We calculated the outward shift of the neighbours, defect formation energy and maximum shift of a host atom for 14 point defects in crystals that contain niobium with SevenNet-l3i5 in SevenNet 0.13.0, and the results are listed below.

```
crystal	crystal structure	defect	mean outward shift of neighbours (Å)	defect formation energy (eV)	max. shift of a host atom (Å)
NbC	zinc blende	C vacancy, cell of 31 atoms	-0.01	0.050	0.1
Nb2AsP	Imm2	As vacancy, −0.75% biaxial strain in the (001) plane, cell of 35 atoms	-0.01	2.938	0.1
NbFeSb	half-Heusler	Fe vacancy, cell of 23 atoms	-0.03	1.633	0.1
TiNbO4	P-42_1m	Ti-on-Nb antisite, cell of 24 atoms	-0.03	-1.873	0.1
NaLiNb2O6	R3	Na-on-Li antisite, cell of 40 atoms	0.08	0.324	0.1
YNbO4	P2/c	O vacancy (3-fold site), cell of 23 atoms	0.14	5.928	0.1
NbReWS6	–	S vacancy (next to 2 Nb and 1 W), sheet, cell of 26 atoms	0.07	2.012	0.2
Ba3MgNb2O9	P-3m1	O vacancy (next to 1 Mg and 1 Nb), cell of 29 atoms	0.17	5.256	0.2
Hf3NbO8	Pmm2	O vacancy (site 4 of 6), cell of 23 atoms	-0.24	4.541	0.2
NbSi3C4	P3m1	Si-on-Nb antisite, cell of 32 atoms	-0.15	-0.792	0.3
NbSiC2	P6_3mc	Si-on-Nb antisite, cell of 32 atoms	-0.16	-0.654	0.3
Li2TaNbO6	Amm2	O vacancy (next to 1 Nb), cell of 29 atoms	0.39	4.812	0.4
Na2TaNbO6	R-3	Nb vacancy, cell of 39 atoms	0.09	16.554	0.6
NbWTe4	–	Nb vacancy, sheet, cell of 35 atoms	0.07	2.050	0.7
```

Crystals with a higher defect formation energy mostly have a larger outward shift of the neighbours as well. Here is one case that does not fit: the defect formation energy is 4.541 eV for the O vacancy in Hf3NbO8 and 0.050 eV for the C vacancy in NbC, while the outward shift of the neighbours is -0.24 Å for the O vacancy in Hf3NbO8 and -0.01 Å for the C vacancy in NbC, so the O vacancy in Hf3NbO8 has the smaller outward shift of the neighbours of the two. Likewise, the As vacancy in Nb2AsP has a higher defect formation energy than the Na-on-Li antisite in NaLiNb2O6 (2.938 eV and 0.324 eV), and still its outward shift of the neighbours (-0.01 Å) is smaller than that of the Na-on-Li antisite in NaLiNb2O6 (0.08 Å). The highest defect formation energy belongs to the Nb vacancy in Na2TaNbO6 (16.554 eV), and the lowest to the Ti-on-Nb antisite in TiNbO4 (-1.873 eV). All defects here are neutral, and their energies are for atoms exchanged with the pure elements.